Mean nearest-neighbour distance and work function in a set of single layers

The following table holds calculated values. It gives the mean nearest-neighbour distance and work function for 6 single layers. The calculations used PBE+U in GPAW.

| crystal | mean nearest-neighbour distance (Å) | work function (eV) |
|---|---|---|
| LiF2 | 2.003 | 9.812 |
| VO2 | 1.980 | 8.235 |
| NbO2 | 2.078 | 7.037 |
| AgF2 | 2.097 | 6.984 |
| TaO2 | 2.088 | 6.844 |
| InF2 | 2.343 | 4.715 |

The table shows a tendency. The mean nearest-neighbour distance mostly falls as the work function grows. LiF2 and VO2 form an exception. LiF2 has the larger work function of the two, with 9.812 eV against 8.235 eV. Its mean nearest-neighbour distance, however, is larger, with 2.003 Å against 1.980 Å. InF2 has the largest mean nearest-neighbour distance in the table, at 2.343 Å. VO2 has the smallest, at 1.980 Å.